# Results for crystals of space group F-43m, Debye temperature and shear modulus

Below, the Debye temperature and shear modulus of 12 crystals of space group F-43m are shown. These values were obtained from MACE-MPA-0 calculations in MACE. The mean atomic mass is not a result of the calculations. It follows from the formula.

```
crystal     mean atomic mass (u)  elastic Debye temperature (K)  shear modulus (GPa)
Si7SnC8                    25.71                         882.76               137.20
KBaNbSnO6                  48.40                         538.59                88.89
CaMgCr4O8                  28.60                         527.21                52.23
FeCoRuSi                   60.98                         500.95                99.42
MgGa4CdO8                  38.83                         490.85                62.14
MgAl4PbO8                  33.39                         468.52                48.66
MnCoOsSi                   83.05                         426.84                98.50
BaSrHfTaO6                 68.04                         421.38                75.16
BaSrZnTeO6                 51.39                         397.17                50.90
Li2InNi                    46.85                         311.67                27.77
TaNb5                     107.58                         261.86                40.56
CaMn4ZnSe8                 68.36                         168.93                 9.88
```

- The shear modulus ranges from 9.88 GPa for CaMn4ZnSe8 to 137.20 GPa for Si7SnC8.
- On the whole, the shear modulus is higher in crystals whose Debye temperature is higher. The trend is not without exceptions.
- CaMgCr4O8 is an exception. Its Debye temperature is higher than that of MnCoOsSi (527.21 K against 426.84 K). Yet its shear modulus, 52.23 GPa, is lower than that of MnCoOsSi, 98.50 GPa.
- A further exception is given by KBaNbSnO6 and FeCoRuSi. The Debye temperature of KBaNbSnO6 is higher, 538.59 K compared with 500.95 K. Its shear modulus, however, is lower: 88.89 GPa for KBaNbSnO6, 99.42 GPa for FeCoRuSi.
- Of these crystals, 3 contain silicon. Their mean shear modulus is 111.71 GPa. For the others, it is 50.69 GPa.